For 6 crystals that contain cadmium, the table gives the elastic constant C11, elastic constant C12, shear modulus and density as calculated with revPBE+D3(BJ) in SIESTA 5.4.2.

```
crystal     structure  C11 (GPa)  C12 (GPa)  shear modulus (GPa)  density (g/cm³)
CdTe         wurtzite       56.6       40.9                  9.9             5.79
CdSe         wurtzite       65.6       49.2                 10.1             5.56
ZnCd2Te2Se       P3m1       69.9       40.3                 11.9             5.80
CdS          wurtzite       74.7       52.7                 12.0             4.79
Cd3Se2S         I-4m2       74.8       37.3                 11.9             5.29
Al2CdS4        spinel      107.5       80.4                 31.6             3.66
```

The highest density belongs to ZnCd2Te2Se at 5.80 g/cm³, the lowest density to Al2CdS4 at 3.66 g/cm³. Crystals with a higher density mostly have a lower elastic constant C11.

ZnCd2Te2Se and CdTe are an exception. With 5.80 g/cm³ against 5.79 g/cm³, ZnCd2Te2Se has the higher density, yet its elastic constant C11 of 69.9 GPa is higher than the 56.6 GPa of CdTe. With one element replaced by the next in its group, the density goes up each time: CdS 4.79 g/cm³, CdSe 5.56 g/cm³, CdTe 5.79 g/cm³. The density averages 4.58 g/cm³ among the 3 crystals that contain sulfur and 5.72 g/cm³ among the rest.